## Computed maximum atomic spin moment and maximum gap near the Fermi level across selenium-doped crystals

This table holds calculated maximum atomic spin moment and maximum gap near the Fermi level for 12 selenium-doped crystals. The method was HSE06@PBE, and the program was GPAW 26.7.0. Relaxation of the structures preceded these runs and used r2SCAN.

```
crystal   crystal structure                      defect  max. spin moment of an atom (μB)  max. gap near the Fermi level (eV)
KClO3                P2_1/m  Se-doped, cell of 40 atoms                              0.15                                4.85
CsClO3                  R3m  Se-doped, cell of 35 atoms                              0.14                                4.74
SrClF                P4/nmm  Se-doped, cell of 24 atoms                              0.34                                4.14
Li3BrCl2               Immm  Se-doped, cell of 30 atoms                              0.31                                4.11
CaCl2                  Pnnm  Se-doped, cell of 24 atoms                              0.37                                3.61
K2BrClO6                R3m  Se-doped, cell of 40 atoms                              0.13                                3.57
BaBrF                P4/nmm  Se-doped, cell of 24 atoms                              0.34                                3.50
KNaCl2               P4/mmm  Se-doped, cell of 32 atoms                              0.36                                2.97
BaBr2                  Pnma  Se-doped, cell of 24 atoms                              0.34                                2.75
Na4AgCl5               Immm  Se-doped, cell of 30 atoms                              0.16                                2.59
Cs2IF                P4/mbm  Se-doped, cell of 32 atoms                              0.33                                2.19
BaI2                  P-62m  Se-doped, cell of 27 atoms                              0.28                                2.09
```

Of all entries, Se-doped KClO3 shows the largest maximum gap near the Fermi level, 4.85 eV. At the other end is Se-doped BaI2, with 2.09 eV. The maximum gap near the Fermi level gives no useful guide to the maximum atomic spin moment for these crystals. The maximum gap near the Fermi level hardly separates Se-doped CaCl2 (3.61 eV) from Se-doped K2BrClO6 (3.57 eV). The maximum atomic spin moment does, at 0.37 μB and 0.13 μB.